Calculated elastic constant C11, lattice parameter a and Young's modulus for crystals with the Heusler structure that contain indium

This entry records elastic constant C11, lattice parameter a and Young's modulus for 14 crystals with the Heusler structure that contain indium. None of the values are measured: each comes from a PBEsol calculation in VASP.

| crystal | C11 (GPa) | a (Å) | Young's modulus (GPa) |
|---|---|---|---|
| InNi2Sb | 145.96 | 6.3026 | 26.0 |
| Li2InPb | 47.60 | 6.8533 | 44.3 |
| Ca2LiIn | 45.24 | 7.6269 | 51.1 |
| TmInAg2 | 90.59 | 6.8900 | 54.3 |
| Li2MgIn | 45.00 | 6.6281 | 57.0 |
| Li2InCd | 48.66 | 6.5846 | 57.1 |
| TmInAu2 | 110.58 | 6.8784 | 62.3 |
| Lu2MgIn | 71.66 | 7.2642 | 75.5 |
| YInAg2 | 107.34 | 6.8777 | 77.4 |
| HfInAg2 | 133.68 | 6.6648 | 82.3 |
| LiIn2Pt | 119.14 | 6.5111 | 94.6 |
| LiIn2Rh | 130.16 | 6.4269 | 112.1 |
| ZrInCu2 | 177.02 | 6.3462 | 146.7 |
| TaInNi2 | 235.19 | 6.0998 | 165.1 |

Where the elastic constant C11 is higher, the lattice parameter a is mostly smaller, though not in every case. Compare TmInAg2 and Li2MgIn. Although TmInAg2 has the higher elastic constant C11 (90.59 GPa, with 45.00 GPa for Li2MgIn), its lattice parameter a is larger, at 6.8900 Å against 6.6281 Å. TmInAu2 and Li2InCd are a further exception: TmInAu2 has the higher elastic constant C11 (110.58 GPa against 48.66 GPa), yet its lattice parameter a is larger, at 6.8784 Å against 6.5846 Å. Lattice parameter a runs from 6.0998 Å for TaInNi2 up to 7.6269 Å for Ca2LiIn.